The table lists ionisation energy and band gap for 11 films that contain hydrogen. All values were calculated with r2SCAN in VASP 6.6.1. Structure relaxation was done separately, with PBEsol.

| crystal | crystal structure | film | ionisation energy (eV) | band gap (eV) |
|---|---|---|---|---|
| BaAlAgH6(110) | F-43m | 10.8 Å | 4.6 | 1.014 |
| AgHF2(11-20) | R-3m | 9.3 Å | 5.9 | 2.181 |
| CsHF2(100) | I4/mcm | 15.3 Å | 7.9 | 7.245 |
| Ca2OsH6(111) | Fm-3m | 4.1 Å | 3.8 | 3.036 |
| LaAlH6(11-20) | R-3m | 6.4 Å | 5.6 | 2.932 |
| BaH2(001) | Pnma | 11.6 Å | 3.8 | 2.994 |
| NaHO(010) | P2_1/m | 6.7 Å | 4.3 | 3.231 |
| YbH2(110) | Pnma | 7.4 Å | 4.9 | 3.257 |
| InHO2(100) | Pmn2_1 | 9.9 Å | 6.8 | 2.207 |
| PbHCl(11-20) | P6_3/mmc | 7.8 Å | 4.6 | 1.331 |
| AlH3(010) | Pnnm | 11.0 Å | 6.6 | 3.445 |

In this table, band gap and ionisation energy show no clear relation.